Films that contain boron: density of states near the Fermi level, work function and surface energy

Below you'll find 15 films that contain boron with their density of states near the Fermi level, work function and surface energy. These are calculated values. The method was PBEsol, run in Quantum ESPRESSO 7.5.

| crystal | crystal structure | film | DOS within 0.2 eV of the Fermi level (states/eV per atom) | work function (eV) | surface energy (J/m²) |
|---|---|---|---|---|---|
| Co2B(101) | I4/mcm | 7.9 Å | 1.20 | 4.8 | 3.14 |
| Co3B(001) | Pnma | 10.9 Å | 1.05 | 5.0 | 3.05 |
| CoB(100) | Pnma | 5.1 Å | 0.76 | 4.4 | 3.48 |
| TiB(001) | Pnma | 9.1 Å | 0.73 | 3.7 | 3.41 |
| MnB(001) | Pnma | 8.1 Å | 0.66 | 4.9 | 3.69 |
| CoW2B2(100) | Immm | 7.9 Å | 0.63 | 4.8 | 4.26 |
| CoNiB2(100) | C2/m | 3.6 Å | 0.59 | 5.1 | 2.54 |
| TaNiB2(001) | Pnma | 4.1 Å | 0.58 | 5.0 | 3.27 |
| Mn2AlB2(100) | Cmmm | 5.7 Å | 0.54 | 4.3 | 3.51 |
| Ru2B3(10-10) | P6_3/mmc | 5.0 Å | 0.46 | 5.2 | 2.90 |
| V3B4(100) | Immm | 7.4 Å | 0.44 | 4.6 | 4.18 |
| LiB2C4(010) | Amm2 | 11.8 Å | 0.43 | 5.9 | 3.69 |
| NiB(001) | Cmcm | 5.9 Å | 0.32 | 5.3 | 2.82 |
| CoB4(010) | Pnnm | 8.0 Å | 0.32 | 5.5 | 3.51 |
| BeAlB(110) | half-Heusler | 5.2 Å | 0.26 | 4.7 | 2.01 |

In this set, the surface energy doesn't follow the work function in any clear direction. Split the table by whether the crystals contain nickel. The 3 that do average 2.88 J/m² in surface energy, the others 3.40 J/m². CoW2B2(100) has the highest surface energy in the table, at 4.26 J/m². BeAlB(110) has the lowest, at 2.01 J/m².